**Crystals of space group R3m that contain nitrogen: band gap and volume per atom**

Values: band gap and volume per atom of 13 crystals of space group R3m that contain nitrogen, obtained from GFN1-xTB calculations run in tblite 0.8.0.

| crystal | band gap (eV) | volume per atom (Å³) |
|---|---|---|
| AlB4N5 | 1.05 | 6.935 |
| AlB3As2N2 | 0.00 | 11.020 |
| AlB4P4N | 1.16 | 12.046 |
| B8As3PN4 | 0.29 | 9.556 |
| B5PN4 | 0.95 | 7.009 |
| Si4GePbN8 | 1.82 | 9.993 |
| AlB3N4 | 1.27 | 7.225 |
| TiSi2N4 | 0.49 | 8.925 |
| B5As4N | 0.00 | 11.774 |
| ScB4N5 | 0.42 | 6.769 |
| AlB4As4N | 1.07 | 12.776 |
| InB3As2N2 | 0.00 | 12.102 |
| B7P3N4 | 1.05 | 8.439 |

The band gap hardly separates AlB4N5 (1.05 eV) from AlB4As4N (1.07 eV), but the volume per atom does: 6.935 Å³ against 12.776 Å³. No clear link between band gap and volume per atom appears in these values. The 5 crystals that contain arsenic have a mean band gap of 0.27 eV, the others one of 1.03 eV.